Computed volume per atom, density and density of states near the Fermi level of selected crystals that contain antimony

The volume per atom, density and density of states near the Fermi level in this table were calculated for 8 crystals that contain antimony with r2SCAN. The calculations were run in VASP 6.6.1.

| crystal | structure | volume per atom (Å³) | density (g/cm³) | DOS within 0.2 eV of the Fermi level (states/eV per atom) |
|---|---|---|---|---|
| In2SbP | R3m | 30.3 | 5.2 | 0.0 |
| GaInSbP3 | P3m1 | 24.7 | 4.5 | 0.1 |
| Na6ZnSb2 | C2/m | 27.7 | 3.0 | 0.3 |
| Sr2Ti2Sb2OF2 | I4/mmm | 19.7 | 5.3 | 0.4 |
| Mn2Sb | P4/nmm | 18.5 | 6.9 | 0.6 |
| La2SbO2 | I4/mmm | 23.0 | 6.2 | 0.2 |
| Y4Sb2AsP | P2/m | 26.7 | 5.5 | 0.1 |
| MgCuSb | P6_3/mmc | 20.4 | 5.7 | 0.1 |

Among these crystals, Mn2Sb has the highest density of states near the Fermi level, at 0.6 states/eV per atom, and In2SbP the lowest, at 0.0 states/eV per atom. The volume per atom and the density of states near the Fermi level tend to move in opposite directions: a larger volume per atom usually comes with a lower density of states near the Fermi level. For Na6ZnSb2 (volume per atom 27.7 Å³, density of states near the Fermi level 0.3 states/eV per atom) and MgCuSb (volume per atom 20.4 Å³, density of states near the Fermi level 0.1 states/eV per atom), the tendency fails: the larger volume per atom belongs to Na6ZnSb2, yet its density of states near the Fermi level is higher. Among the 3 crystals that contain phosphorus, the density of states near the Fermi level averages 0.1 states/eV per atom, while the others average 0.3 states/eV per atom. Calculations of this kind do not show whether all of these crystals can be made, and some of them exist only on paper.